The table gives mean nearest-neighbour distance and density of 12 crystals of space group Cmcm that contain oxygen. These are calculated values, obtained with SevenNet-0+D3(BJ) in SevenNet 0.13.0. The mean atomic mass is not a calculated result. It follows from the formula.

```
crystal    mean atomic mass (u)  mean nearest-neighbour distance (Å)  density (g/cm³)
Li4GeO4                    18.3                                 1.85             3.17
Y3NbO7                     42.9                                 2.10             5.40
La3NbO7                    56.5                                 2.17             6.30
RbKNiO2                    43.1                                 2.14             3.39
Ga2O3                      37.5                                 1.97             6.63
MgHf2O5                    57.7                                 2.02             7.22
Li4GeS2O2                  21.8                                 2.00             2.63
K2SiO3                     25.7                                 2.05             3.04
WO3                        58.0                                 1.83             5.95
MgZr2O5                    35.8                                 2.04             4.35
LaY2NbO7                   47.4                                 2.12             5.74
MgTi2O5                    25.0                                 1.89             3.62
```

The density of MgHf2O5 is the highest in the set (7.22 g/cm³). The density of Li4GeS2O2 is the lowest (2.63 g/cm³). Crystals with a higher mean atomic mass mostly have a higher density as well.

Compare LaY2NbO7 and Ga2O3. Mean atomic mass: 47.4 u and 37.5 u. Density: 5.74 g/cm³ and 6.63 g/cm³. So LaY2NbO7 has the higher mean atomic mass but the lower density. More room per atom explains the result. The volume per atom is 13.7 Å³ for LaY2NbO7 and 9.4 Å³ for Ga2O3. With density equal to mean atomic mass over volume per atom, LaY2NbO7 ends up less dense than Ga2O3 despite its heavier atoms. MgTi2O5 3.62 g/cm³, MgZr2O5 4.35 g/cm³, MgHf2O5 7.22 g/cm³: one element steps down its group, and the density goes up at every step. Compare Y3NbO7 and RbKNiO2. Mean atomic mass: 42.9 u and 43.1 u, almost equal. Density: 5.40 g/cm³ and 3.39 g/cm³, clearly apart.

These calculations do not show whether all of these crystals can be made. Some exist only on paper.